Crystals that contain selenium: calculated elastic constant C13, elastic constant C12 and formation energy

The following table gives the elastic constant C13, elastic constant C12 and formation energy of 11 crystals that contain selenium, as calculated with rVV10 in VASP.

| crystal | structure | C13 (GPa) | C12 (GPa) | formation energy (eV/atom) |
|---|---|---|---|---|
| MgAsSe3 | R-3 | 11.8 | 24.0 | -0.47 |
| ScSiSe3 | P-31m | 12.2 | 25.4 | -1.01 |
| GeSnSe2 | P4/mmm | 12.2 | 49.6 | -0.35 |
| Ga4TeSe3 | P3m1 | 13.8 | 18.6 | -0.47 |
| WMoSe4 | P-6m2 | 14.5 | 39.5 | -0.52 |
| MgGa2Se4 | R-3m | 15.0 | 32.5 | -0.75 |
| W3MoSe8 | P-6m2 | 15.5 | 40.1 | -0.48 |
| CdCoSe2 | P-4m2 | 19.3 | 20.6 | -0.01 |
| Al2Cd2Se5 | P-3m1 | 21.4 | 36.2 | -0.65 |
| MgSc2Se4 | R-3m | 26.0 | 29.2 | -1.34 |
| Ga2Te2Se | R-3m | 29.5 | 39.4 | -0.20 |

For these crystals, the elastic constant C13 was not a useful guide to the elastic constant C12, as the two showed no clear relation. The elastic constant C12 ranged from 18.6 GPa for Ga4TeSe3 to 49.6 GPa for GeSnSe2.